### Calculated formation energy and volume per atom for crystals of three elements

Here you will find calculated values of the formation energy and volume per atom for 10 crystals of three elements. The calculations were done with optB88-vdW in CP2K. The mean atomic mass in the table is not a result of the calculations. It follows directly from the chemical formula.

\begin{tabular}{lrrrr}
\hline
crystal & structure & formation energy (eV/atom) & volume per atom (Å³) & mean atomic mass (u) \\
\hline
Sr4Te3S & Pm-3m & -1.9490 & 35.003 & 95.67 \\
GaIn3Se4 & Pm & -0.5331 & 29.386 & 91.26 \\
SrHg2As2 & R-3m & -0.3151 & 28.363 & 127.73 \\
Cd4SeS3 & Cm & -0.7472 & 27.170 & 78.10 \\
Sn4PbS5 & I4/mmm & -0.6117 & 26.280 & 84.23 \\
Ga2Pt6Ge & P-6 & -0.3447 & 16.006 & 153.62 \\
TiPtSi2 & Pmn2\_1 & -0.5421 & 15.707 & 74.78 \\
Si3Sn2C5 & R3m & 0.7104 & 13.930 & 38.17 \\
Si6GeC5 & P3m1 & -0.0617 & 12.708 & 25.10 \\
Zn2Si2C3 & R3m & 0.4673 & 11.533 & 31.85 \\
\hline
\end{tabular}

The highest formation energy in the table belongs to Si3Sn2C5, at 0.7104 eV/atom. The lowest belongs to Sr4Te3S, at −1.9490 eV/atom. In most cases, a crystal whose formation energy is higher has a volume per atom that is smaller, although there are exceptions.

Compare SrHg2As2 with TiPtSi2. Although SrHg2As2 has the higher formation energy (−0.3151 eV/atom, against −0.5421 eV/atom for TiPtSi2), its volume per atom of 28.363 Å³ is larger than the 15.707 Å³ of TiPtSi2. The same kind of exception appears for GaIn3Se4 and Cd4SeS3. Although GaIn3Se4 has the higher formation energy, with −0.5331 eV/atom against −0.7472 eV/atom, the volume per atom of GaIn3Se4 is larger, at 29.386 Å³ compared with 27.170 Å³ for Cd4SeS3. Averaged over the 3 crystals that contain carbon, the formation energy is 0.3720 eV/atom. For the remaining crystals the mean is −0.7204 eV/atom.